## Worked example: maximum zone-centre phonon frequency without LO shift, shear modulus, minimum optical phonon frequency and density of crystals that contain ruthenium

The maximum zone-centre phonon frequency without LO shift, shear modulus, minimum optical phonon frequency and density of 18 crystals that contain ruthenium were calculated with PET-OMat-S in UPET 0.3.1, and the results are collected in the following table.

| crystal | max. phonon at Γ, no LO shift (cm⁻¹) | shear modulus (GPa) | min. optical phonon at Γ (cm⁻¹) | density (g/cm³) |
|---|---|---|---|---|
| Sc2FeRuO6 (R3) | 568.24 | 57 | 170.7 | 5.03 |
| Rh5Ru (C2/m) | 233.95 | 150 | 124.9 | 12.18 |
| MnRu3 (P4/mmm) | 238.16 | 136 | 118.2 | 11.23 |
| Ru8W (I4/mmm) | 220.66 | 150 | 114.7 | 13.00 |
| CoNiRu2 (P-6m2) | 273.79 | 115 | 114.5 | 10.74 |
| Mn2RuGe (Ama2) | 282.11 | 95 | 111.5 | 9.21 |
| FeRu3 (P6_3/mmc) | 255.30 | 161 | 106.6 | 11.53 |
| Co6PdRu (Pmm2) | 286.15 | 95 | 101.2 | 9.75 |
| Al2CuRu (Amm2) | 382.15 | 77 | 95.5 | 6.75 |
| Al4Ni2AgRu (P4/mmm) | 339.48 | 44 | 95.1 | 6.69 |
| Co2PdRuGe4 (Pm) | 285.63 | 62 | 93.2 | 8.75 |
| ScTaRu2Si2 (Pmn2_1) | 407.46 | 84 | 91.5 | 8.69 |
| CoPdRuSi6 (Imm2) | 418.72 | 56 | 89.1 | 5.54 |
| Al3CoRu2 (Pmmm) | 378.49 | 104 | 80.2 | 7.29 |
| NiIr2RuSi8 (Cm) | 374.63 | 39 | 72.9 | 7.10 |
| Ga2PtRu (P4/mmm) | 234.15 | 60 | 65.4 | 12.50 |
| CoPtRu2Si8 (R3m) | 361.20 | 39 | 54.3 | 6.33 |
| CuAg2Ru (P3m1) | 224.47 | 47 | 51.4 | 10.36 |

As a rule, though not without exceptions, a higher density goes together with a higher shear modulus in this table. A case that runs against it is Ga2PtRu, whose density of 12.50 g/cm³ exceeds the 7.29 g/cm³ of Al3CoRu2, while its shear modulus of 60 GPa is lower than the value for Al3CoRu2, 104 GPa. For the 4 crystals that contain silicon, the shear modulus averages 54 GPa, whereas the remaining crystals have a mean of 97 GPa. Calculations of this kind do not show whether all of these crystals can actually be made, and some of them exist only on paper.